**Table of band gap and effective electron mass for crystals of space group C2**

This table lists the band gap and effective electron mass of 8 crystals of space group C2, as calculated with mBJ in VASP. PBEsol was used beforehand to relax the crystal structures. Mean atomic masses in the table follow from the formulas and are not results of the calculations.

| crystal | band gap (eV) | electron mass (mₑ) | mean atomic mass (u) |
|---|---|---|---|
| Al3Ga4As7 | 2.0 | 0.12 | 63 |
| Si2Ge3SnN8 | 3.1 | 0.32 | 36 |
| Mg2Zn3HgO6 | 2.1 | 0.38 | 45 |
| MgZnAs2O7 | 4.4 | 0.48 | 32 |
| Hf3Si2Ge2SnO16 | 4.9 | 0.63 | 46 |
| SiGeSn2O8 | 4.8 | 0.65 | 39 |
| Hf2GeO6 | 6.2 | 1.26 | 58 |
| Zr2GeO6 | 5.5 | 1.44 | 39 |

Effective electron mass ranges from 0.12 mₑ for Al3Ga4As7 to 1.44 mₑ for Zr2GeO6. Where the effective electron mass is larger, the band gap tends to be larger too. Against the tendency, Mg2Zn3HgO6 has a larger effective electron mass than Si2Ge3SnN8 (0.38 mₑ against 0.32 mₑ) and still a band gap that is smaller, 2.1 eV against 3.1 eV.